### Point defects in crystals that contain lead: maximum shift of a host atom and defect formation energy

Calculated with MACE-MPA-0 in MACE 0.3.16, the maximum shift of a host atom and defect formation energy of 9 point defects in crystals that contain lead are summarized in the following table.

<table>
<tr><th>crystal</th><th>crystal structure</th><th>defect</th><th>max. shift of a host atom (Å)</th><th>defect formation energy (eV)</th></tr>
<tr><td>Si2Pb3C</td><td>I-4m2</td><td>Pb vacancy (next to 4 Si), cell of 29 atoms</td><td>1.16</td><td>0.5</td></tr>
<tr><td>Ir2Pb2O7</td><td>Fd-3m</td><td>Ir interstitial, cell of 45 atoms</td><td>0.90</td><td>4.0</td></tr>
<tr><td>CaPbTe2</td><td>P4/mmm</td><td>H interstitial, cell of 33 atoms</td><td>0.40</td><td>1.2</td></tr>
<tr><td>PbS</td><td>rock salt</td><td>S-on-Pb antisite, cell of 32 atoms</td><td>0.37</td><td>3.7</td></tr>
<tr><td>Si5PbC6</td><td>P3m1</td><td>Si-on-C antisite (site 2 of 6), cell of 36 atoms</td><td>0.37</td><td>3.0</td></tr>
<tr><td>Sn4Pb2Te3Se3</td><td>P2/m</td><td>Te-on-Pb antisite (next to 2 Se and 4 Te), cell of 24 atoms</td><td>0.29</td><td>1.4</td></tr>
<tr><td>Ba3HfPb2O9</td><td>P4/mmm</td><td>O vacancy (site 2 of 4), cell of 29 atoms</td><td>0.18</td><td>3.0</td></tr>
<tr><td>Pb4Se3S</td><td>P4/mmm</td><td>Se-on-S antisite, cell of 32 atoms</td><td>0.07</td><td>−0.1</td></tr>
<tr><td>SnPbTe2</td><td>R-3m</td><td>Pb-on-Te antisite, cell of 28 atoms</td><td>0.06</td><td>1.6</td></tr>
</table>

Comparing the defect formation energy with the maximum shift of a host atom across the table reveals no clear trend. The Pb vacancy in Si2Pb3C shows the largest maximum shift of a host atom in the set, 1.16 Å, and the Pb-on-Te antisite in SnPbTe2 the smallest, 0.06 Å.

All defects considered are neutral. Their energies are given for atoms exchanged with the pure elements.